Calculations with r2SCAN in the unnamed code give the elastic constant C13, elastic constant C33 and formation energy of 12 crystals of space group P-3m1, collected in the table below.

```json
[
  {"crystal": "Ga2InN3", "C13 (GPa)": 94, "C33 (GPa)": 478, "formation energy (eV/atom)": -0.03},
  {"crystal": "Nb4W5", "C13 (GPa)": 190, "C33 (GPa)": 361, "formation energy (eV/atom)": -0.06},
  {"crystal": "Mg3Bi2", "C13 (GPa)": 20, "C33 (GPa)": 78, "formation energy (eV/atom)": -0.31},
  {"crystal": "PdPtSn2", "C13 (GPa)": 92, "C33 (GPa)": 227, "formation energy (eV/atom)": -0.56},
  {"crystal": "Ag3Br2Cl", "C13 (GPa)": 42, "C33 (GPa)": 55, "formation energy (eV/atom)": -0.58},
  {"crystal": "YGa2N3", "C13 (GPa)": 94, "C33 (GPa)": 421, "formation energy (eV/atom)": -0.63},
  {"crystal": "ZrTiC2", "C13 (GPa)": 129, "C33 (GPa)": 465, "formation energy (eV/atom)": -0.99},
  {"crystal": "YAl2N3", "C13 (GPa)": 86, "C33 (GPa)": 527, "formation energy (eV/atom)": -1.35},
  {"crystal": "Hf2NbCN2", "C13 (GPa)": 181, "C33 (GPa)": 482, "formation energy (eV/atom)": -1.42},
  {"crystal": "LuGa2InO6", "C13 (GPa)": 149, "C33 (GPa)": 285, "formation energy (eV/atom)": -2.47},
  {"crystal": "Ba3ZrPb2O9", "C13 (GPa)": 88, "C33 (GPa)": 235, "formation energy (eV/atom)": -2.48},
  {"crystal": "Ba3ZrSn2O9", "C13 (GPa)": 95, "C33 (GPa)": 292, "formation energy (eV/atom)": -2.86}
]
```

Ga2InN3 tops the list for formation energy with -0.03 eV/atom, while Ba3ZrSn2O9 comes last with -2.86 eV/atom. Knowing the elastic constant C13 of a crystal here says little about its formation energy.